### The band gaps of crystals of space group Cm from calculation

Calculations with VASP at the TPSS level supply the band gaps of the 8 crystals of space group Cm assembled in the table. Before these calculations, all structures were relaxed using PBEsol. Only the mean atomic mass is independent of the calculations, being determined by the formula alone.

```
crystal       band gap (eV)  mean atomic mass (u)
FeCoNiPt               0.00                    92
La4B2N3O2              0.00                    59
Co2RhIr                0.00                   103
Au4Pb2SbAs2P           0.00                   150
Ge2Bi2Se5              0.44                   106
AlGa2InSe6             0.55                    76
AlGa2InS6              1.37                    47
AlGa2InO6              2.08                    38
```

- Taken together, the entries show the band gap falling as the mean atomic mass grows in most cases, so that a higher mean atomic mass mostly goes with a smaller band gap.
- One departure from the trend concerns Ge2Bi2Se5 and La4B2N3O2. Although the mean atomic mass of Ge2Bi2Se5 is higher, at 106 u compared with 59 u, its band gap is larger, 0.44 eV against 0.00 eV.
- In the sequence AlGa2InO6 2.08 eV, AlGa2InS6 1.37 eV, AlGa2InSe6 0.55 eV, which differs only in one element taken from successive rows of a group, the band gap decreases monotonically.

Calculations such as these say nothing about whether all of the crystals can be made, and some remain purely hypothetical.